Crystals of space group P3m1 that contain nitrogen and their formation energy, minimum optical phonon frequency and Young's modulus

So what's in the table: 13 crystals of space group P3m1 that contain nitrogen, with formation energy, minimum optical phonon frequency and Young's modulus for each, worked out using MACE-MPA-0 in MACE.

```
crystal      formation energy (eV/atom)  min. optical phonon at Γ (cm⁻¹)  Young's modulus (GPa)
MnSnSbN                          0.2444                            51.23                   23.1
VFe2N3                          −0.3713                            67.95                   79.6
TaCr4CN4                        −0.4095                            75.36                  311.7
HfWCN                           −0.5440                            88.08                  225.2
Cr2AlWN4                        −0.5515                            52.20                  315.2
TiCr3Mo4N8                      −0.5584                            61.05                  433.9
Nb2WCN2                         −0.5783                           101.86                  346.2
Ta4NbMoC2N4                     −0.6961                            39.91                  309.8
TaSiN2                          −0.7257                           158.02                  234.5
Al5InPN5                        −0.9598                            56.34                  161.1
TiVCrN3                         −1.1106                           114.09                  283.5
ZrTiVN3                         −1.4734                           111.59                  302.6
Zr5Hf3N8                        −1.7300                            51.18                  364.7
```

Sorting by minimum optical phonon frequency doesn't put formation energy in any recognisable order here. The highest minimum optical phonon frequency in the table belongs to TaSiN2, at 158.02 cm⁻¹, and the lowest to Ta4NbMoC2N4, at 39.91 cm⁻¹.